# Results for crystals of four elements: densities of states at the Fermi level

The table below lists the densities of states at the Fermi level of 12 crystals of four elements, as calculated with r2SCAN+rVV10 in VASP. Structural relaxation was carried out in advance with PBEsol, not with the method used for the values reported here. The mean atomic mass is included for reference. It is determined by the formula, not by the calculations. These results do not indicate whether each crystal can actually be made, and some of the crystals exist only on paper.

| crystal | DOS at the Fermi level (states/eV per atom) | mean atomic mass (u) |
|---|---|---|
| ScFe2BiO6 (R3) | 0.679 | 46.16 |
| AlFe2BiO6 (R3) | 0.566 | 44.36 |
| TiFe2BiO6 (R3) | 0.525 | 46.45 |
| Ti4Al2CN (P-3m1) | 0.482 | 33.93 |
| LaFe2BiO6 (R3) | 0.476 | 55.56 |
| InTlSbN (P3m1) | 0.377 | 113.74 |
| GaInSbN (P3m1) | 0.212 | 80.08 |
| NbPb2BiO6 (P4/mmm) | 0.192 | 81.23 |
| TaPb2BiO6 (P4/mmm) | 0.170 | 90.03 |
| InTlAsBr (Fmmm) | 0.148 | 118.51 |
| InBSbN (P3m1) | 0.113 | 65.35 |
| VPb2BiO6 (P4/mmm) | 0.053 | 77.03 |

The density of states at the Fermi level ranges from 0.053 states/eV per atom for VPb2BiO6 to 0.679 states/eV per atom for ScFe2BiO6. The mean atomic mass tends to decrease as the density of states at the Fermi level increases. Crystals whose density of states at the Fermi level is higher mostly show a lower mean atomic mass. The tendency is not followed by InTlSbN and InBSbN. Here InTlSbN has the higher density of states at the Fermi level, 0.377 states/eV per atom compared with 0.113 states/eV per atom, while its mean atomic mass of 113.74 u is higher than the value of 65.35 u for InBSbN. Separating the 4 crystals that contain iron from the rest gives mean densities of states at the Fermi level of 0.561 states/eV per atom and 0.218 states/eV per atom, respectively. No monotonic trend in density of states at the Fermi level is seen down the group in the series VPb2BiO6 0.053 states/eV per atom, NbPb2BiO6 0.192 states/eV per atom, TaPb2BiO6 0.170 states/eV per atom.